# Calculated maximum shift of a host atom and outward shift of the neighbours of cadmium vacancies

For 12 cadmium vacancies, the maximum shift of a host atom and outward shift of the neighbours listed here were calculated with Stillinger-Weber, using LAMMPS 22 Jul 2025.

\begin{tabular}{lrrrr}
\hline
crystal & crystal structure & defect & max. shift of a host atom (Å) & mean outward shift of neighbours (Å) \\
\hline
Cd4SeS3 & P3m1 & Cd vacancy (site 3 of 4), cell of 31 atoms & 0.02 & 0.01 \\
ZnCd5Hg2Se8 & Cm & Cd vacancy (site 2 of 5), cell of 31 atoms & 0.03 & 0.00 \\
Cd2SeS & Pm & Cd vacancy (site 2 of 8), cell of 31 atoms & 0.04 & 0.03 \\
Cd2HgTeS2 & P3m1 & Cd vacancy (next to 3 S and 1 Te), cell of 23 atoms & 0.07 & 0.04 \\
ZnCd5Te3Se3 & Cm & Cd vacancy (site 1 of 5), cell of 35 atoms & 0.15 & 0.02 \\
Cd2TeS & P3m1 & Cd vacancy (next to 3 S and 1 Te), cell of 35 atoms & 0.16 & 0.10 \\
Cd3SeS2 & Imm2 & Cd vacancy (next to 2 S and 2 Se), cell of 29 atoms & 0.40 & -0.16 \\
CdZnS2 & P3m1 & Cd vacancy, cell of 35 atoms & 0.42 & -0.27 \\
Cd3Se2S & Cm & Cd vacancy (site 4 of 6), cell of 35 atoms & 0.48 & -0.31 \\
ZnCd5Te5S & P3m1 & Cd vacancy (site 3 of 5), cell of 35 atoms & 0.49 & -0.35 \\
ZnCdSe2 & P3m1 & Cd vacancy (site 1 of 2), cell of 31 atoms & 0.56 & -0.48 \\
Cd2Hg2Te3Se & R3m & Cd vacancy (next to 4 Te), cell of 31 atoms & 0.58 & -0.55 \\
\hline
\end{tabular}

Crystals with a larger maximum shift of a host atom mostly have a smaller outward shift of the neighbours. One exception is the Cd vacancy in Cd2TeS: its maximum shift of a host atom is larger than that of the Cd vacancy in Cd4SeS3 (0.16 Å against 0.02 Å), yet its outward shift of the neighbours, 0.10 Å, is larger than that of the Cd vacancy in Cd4SeS3, 0.01 Å. The Cd vacancy in Cd2HgTeS2 and the Cd vacancy in ZnCd5Hg2Se8 likewise run against the tendency, since the Cd vacancy in Cd2HgTeS2 combines a larger maximum shift of a host atom (0.07 Å versus 0.03 Å for the Cd vacancy in ZnCd5Hg2Se8) with an outward shift of the neighbours of 0.04 Å, which is larger than the 0.00 Å found for the Cd vacancy in ZnCd5Hg2Se8.